For 14 crystals of space group P-43m I ran PET-OMat-S calculations in UPET. The table shows the resulting bulk modulus, estimated Vickers hardness and maximum zone-centre phonon frequency without LO shift.

| crystal | bulk modulus (GPa) | estimated Vickers hardness (GPa) | max. phonon at Γ, no LO shift (cm⁻¹) |
|---|---|---|---|
| SiSn3C4 | 142.32 | 15.14 | 660.5 |
| Si5C3 | 158.67 | 18.57 | 682.3 |
| Al4As3P | 70.74 | 6.20 | 385.5 |
| Al4PN3 | 154.66 | 12.51 | 560.7 |
| AlB3As4 | 104.05 | 11.31 | 622.1 |
| Si3Ge5 | 68.79 | 7.66 | 391.5 |
| InB3N4 | 254.02 | 18.05 | 951.6 |
| In4Sb3As | 37.25 | 2.81 | 179.6 |
| GaIn3P4 | 62.60 | 5.07 | 316.2 |
| Si7Sn | 78.32 | 7.67 | 474.1 |
| In3BP4 | 73.80 | 5.96 | 536.1 |
| Si7Ge | 84.00 | 8.88 | 493.9 |
| Si5Sn3 | 60.62 | 5.73 | 410.6 |
| GaAl3N4 | 185.98 | 18.04 | 690.0 |

As a rough trend, the entries with a higher estimated Vickers hardness also have a higher bulk modulus. I'd point to Si3Ge5 and In3BP4 as one exception. The estimated Vickers hardness is 7.66 GPa for Si3Ge5 and 5.96 GPa for In3BP4, while the bulk modulus is 68.79 GPa for Si3Ge5 and 73.80 GPa for In3BP4, so the bulk modulus of Si3Ge5 is lower despite its higher estimated Vickers hardness. The mean bulk modulus is 198.22 GPa among the 3 crystals that contain nitrogen, against 85.56 GPa among those that don't. I get the highest bulk modulus for InB3N4, 254.02 GPa, and the lowest bulk modulus for In4Sb3As, 37.25 GPa.